A table of crystals of two elements and their effective electron mass and maximum zone-centre phonon frequency without LO shift

For a first look at crystals of two elements, the table shows the effective electron mass and maximum zone-centre phonon frequency without LO shift of 8 of them, as calculated with vdW-DF-cx in SIESTA.

```
crystal    structure  electron mass (mₑ)  max. phonon at Γ, no LO shift (cm⁻¹)
NaF        rock salt                0.56                                   237
CaBr2           Pnnm                0.81                                   215
MgF2        fluorite                0.49                                   395
GaN         wurtzite                0.15                                   660
InP         wurtzite                0.04                                   324
BN             P-6m2                0.85                                  1392
SiC      zinc blende                0.29                                   803
ZrO2        P4_2/nmc                0.76                                   645
```

The maximum zone-centre phonon frequency without LO shift does not follow the effective electron mass in any clear way for these crystals. Of all the crystals in the table, BN has the largest effective electron mass, 0.85 mₑ, and InP has the smallest, 0.04 mₑ.